Here are 8 films that contain oxygen. Their minimum direct gap and ionisation energy were calculated with HSE06 in VASP. Geometries come from an earlier relaxation with PBEsol.

| crystal | crystal structure | film | minimum direct gap (eV) | ionisation energy (eV) |
|---|---|---|---|---|
| La2Zn2BiSbO2(100) | – | 8 Å, Bi at the surface | 0.874 | 3.1 |
| Ca4P2O(100) | I4/mmm | 4.5 Å | 1.552 | 3.3 |
| SrO(110) | rock salt | 5.4 Å | 2.060 | 3.6 |
| TeO2(001) | P4_32_12 | 5.6 Å | 2.369 | 6.7 |
| LaTaO4(001) | P2_1/c | 11.5 Å | 5.476 | 6.7 |
| Al2O3(0001) | R-3c | 13.0 Å | 6.475 | 7.9 |
| SnSiO4(010) | Cmmm | 12.9 Å | 3.190 | 8.4 |
| GaPO4(100) | I-4 | 4.9 Å | 4.883 | 9.5 |

The largest minimum direct gap belongs to Al2O3(0001) (6.475 eV) and the smallest to La2Zn2BiSbO2(100) (0.874 eV). A larger minimum direct gap usually goes with a higher ionisation energy. LaTaO4(001) breaks the pattern relative to SnSiO4(010), with a larger minimum direct gap (5.476 eV vs 3.190 eV) but a lower ionisation energy (6.7 eV vs 8.4 eV).